**Table of volume per atom, density of states near the Fermi level and density for crystals of space group F-43m**

This table holds calculated volume per atom, density of states near the Fermi level and density for 8 crystals of space group F-43m, obtained with PBE in VASP.

<table>
<tr><th>crystal</th><th>volume per atom (Å³)</th><th>DOS within 0.2 eV of the Fermi level (states/eV per atom)</th><th>density (g/cm³)</th></tr>
<tr><td>TaPd5</td><td>15.97</td><td>0.51</td><td>12.356</td></tr>
<tr><td>Li2AuBi</td><td>19.63</td><td>0.13</td><td>8.877</td></tr>
<tr><td>NbNiCu2</td><td>13.23</td><td>0.95</td><td>8.747</td></tr>
<tr><td>GaNiCuPt</td><td>13.24</td><td>0.54</td><td>12.137</td></tr>
<tr><td>Mg2AlTl</td><td>23.05</td><td>0.42</td><td>5.042</td></tr>
<tr><td>HfPd5</td><td>16.46</td><td>0.71</td><td>11.947</td></tr>
<tr><td>Nb2AlCo</td><td>15.54</td><td>1.22</td><td>7.261</td></tr>
<tr><td>CuAuPtSn</td><td>16.93</td><td>0.41</td><td>14.079</td></tr>
</table>

At the top of the range in volume per atom stood Mg2AlTl with 23.05 Å³, and at the bottom NbNiCu2 with 13.23 Å³. Crystals with a higher density of states near the Fermi level mostly had a smaller volume per atom. This did not hold for Mg2AlTl and Li2AuBi. Mg2AlTl had a higher density of states near the Fermi level (0.42 states/eV per atom, against 0.13 states/eV per atom for Li2AuBi), and yet its volume per atom was larger: 23.05 Å³ against 19.63 Å³. Averaged over the 3 crystals that contain copper, the volume per atom was 14.47 Å³, compared with 18.13 Å³ for the others.